## Crystals that contain calcium: volume per atom, maximum zone-centre phonon frequency without LO shift and effective electron mass

The table covers 13 crystals that contain calcium. Its columns give the volume per atom, maximum zone-centre phonon frequency without LO shift and effective electron mass, as calculated with PBE in SIESTA.

\begin{tabular}{lrrr}
\hline
crystal & volume per atom (Å³) & max. phonon at Γ, no LO shift (cm⁻¹) & electron mass (mₑ) \\
\hline
CaS (rock salt) & 23.4 & 218 & 0.42 \\
CaMgCl4 (P4/mmm) & 23.8 & 257 & 0.43 \\
Sr2Ca2Sb2O (Imm2) & 28.8 & 345 & 0.22 \\
CaZnO2 (P-6m2) & 14.3 & 511 & 0.20 \\
CaZn3O4 (Amm2) & 14.3 & 580 & 0.24 \\
CaSnBi2O6 (R-3) & 15.8 & 585 & 0.55 \\
CaZrO3 (P4mm) & 14.5 & 590 & 0.68 \\
CaSc2SnO6 (R-3) & 13.6 & 632 & 0.65 \\
CaSc2CO2 (I4/mmm) & 15.2 & 687 & 0.27 \\
CaZr2SnO6 (P4/mmm) & 14.4 & 765 & 0.72 \\
Ca2TiSnO6 (I4/m) & 12.3 & 771 & 0.59 \\
CaMoPb2O6 (Fm-3m) & 14.6 & 813 & 0.71 \\
CaMgFeH6 (F-43m) & 8.5 & 1796 & 0.91 \\
\hline
\end{tabular}

- Among these crystals, the effective electron mass is largest for CaMgFeH6 and smallest for CaZnO2. The values are 0.91 mₑ and 0.20 mₑ.
- The effective electron mass and the maximum zone-centre phonon frequency without LO shift tend to rise together. A larger effective electron mass usually goes with a higher maximum zone-centre phonon frequency without LO shift.
- The tendency does not hold for CaS and CaZnO2. The effective electron mass of CaS is larger: 0.42 mₑ against 0.20 mₑ. But its maximum zone-centre phonon frequency without LO shift is lower: 218 cm⁻¹ against 511 cm⁻¹.
- The comparison of CaMgCl4 with CaZn3O4 also runs against the tendency. The effective electron mass of CaMgCl4 is 0.43 mₑ, and that of CaZn3O4 is 0.24 mₑ. The maximum zone-centre phonon frequency without LO shift of CaMgCl4, however, is lower, at 257 cm⁻¹ compared with 580 cm⁻¹.